The mean nearest-neighbour distance, electron affinity and band gap of 9 films that contain indium are given in the table. All of them were obtained from calculations with r2SCAN in the unnamed code.

```
crystal	crystal structure	film	mean nearest-neighbour distance (Å)	electron affinity (eV)	band gap (eV)
ScInSe2(11-20)	R3m	3.8 Å	2.70	3.559	2.1
AlGa2InSb4(11-20)	R3m	8.8 Å	2.67	3.887	1.0
In3AsP2(11-20)	P3m1	6.3 Å	2.55	4.458	0.9
InHgPSe(11-20)	R3m	6.3 Å	2.52	4.249	1.3
Ga2InB2Sb5(11-20)	R3m	8.2 Å	2.43	4.290	0.4
Ga2InAs2P(11-20)	P3m1	8.2 Å	2.43	3.788	1.5
InN(10-10)	wurtzite	6.2 Å	2.07	4.482	0.8
ScAlIn2N4(010)	Cm	8.5 Å	1.97	3.478	1.5
AlInCu2O4(11-20)	P-3m1	6.2 Å	1.85	3.938	0.7
```

The band gap ranges from 0.4 eV for Ga2InB2Sb5(11-20) up to 2.1 eV for ScInSe2(11-20). As a rough guide, the crystals whose electron affinity is larger are mostly the ones whose band gap is smaller. The tendency does not hold for In3AsP2(11-20) and AlInCu2O4(11-20). Although In3AsP2(11-20) has a larger electron affinity (4.458 eV against 3.938 eV), its band gap (0.9 eV) is larger than that of AlInCu2O4(11-20) (0.7 eV).